# Crystals of three elements and their calculated densities of states at the Fermi level

Listed here are 8 crystals of three elements together with their densities of states at the Fermi level, which were computed with LDA using GPAW 26.7.0. The geometries were taken from an earlier relaxation with PBEsol. Unlike the other columns, the mean atomic mass is derived from the formula rather than calculated.

| crystal | structure | mean atomic mass (u) | DOS at the Fermi level (states/eV per atom) |
|---|---|---|---|
| GaB3As4 | P3m1 | 50.23 | 0.11 |
| Au2HgN | P4/mmm | 152.13 | 0.22 |
| Na2AgN | P4/mmm | 41.96 | 0.25 |
| Ni3PdGe4 | Pm | 71.63 | 0.28 |
| Ga3SbN4 | P3m1 | 48.37 | 0.34 |
| In2AgN | P4/mmm | 87.88 | 0.37 |
| TaSnC2 | P-4m2 | 80.92 | 0.44 |
| NbSnC2 | P-4m2 | 58.91 | 0.55 |

The density of states at the Fermi level ranges from 0.11 states/eV per atom for GaB3As4 up to 0.55 states/eV per atom for NbSnC2. The mean atomic mass and the density of states at the Fermi level show no clear relation to each other in this table.